Calculated defect formation energy and maximum gap near the Fermi level of arsenic vacancies

Values of defect formation energy and maximum gap near the Fermi level are given for 8 arsenic vacancies. All were obtained from LDA calculations performed with VASP.

```
crystal   crystal structure                                                                  defect  defect formation energy (eV)  max. gap near the Fermi level (eV)
GaBSbAs                 R3m                                            As vacancy, cell of 27 atoms                         2.638                                 0.5
Ga2InAs3               Imm2                    As vacancy (next to 2 Ga and 2 In), cell of 29 atoms                         2.444                                 0.4
AlGa4As5                 Cm                              As vacancy (site 5 of 5), cell of 29 atoms                         3.526                                 0.4
GaAlAs2                  Cm                              As vacancy (site 1 of 4), cell of 35 atoms                         3.497                                 0.3
Al4GaAs5               Imm2                    As vacancy (next to 3 Al and 1 Ga), cell of 29 atoms                         3.813                                 0.4
AlBAs2                  R3m                     As vacancy (next to 1 Al and 3 B), cell of 27 atoms                         3.824                                 0.6
GaIn3As4              P-43m                                            As vacancy, cell of 31 atoms                         2.484                                 0.4
GaInAsP                 R3m  As vacancy, +1.5% biaxial strain in the (0001) plane, cell of 27 atoms                         1.974                                 0.5
```

The values show no systematic dependence of the maximum gap near the Fermi level on the defect formation energy. Although their defect formation energy is almost equal, 3.813 eV for the As vacancy in Al4GaAs5 and 3.824 eV for the As vacancy in AlBAs2, the two differ clearly in maximum gap near the Fermi level: 0.4 eV against 0.6 eV. Defect energies are stated for neutral defects, with the pure elements as the reservoir for atoms added or removed.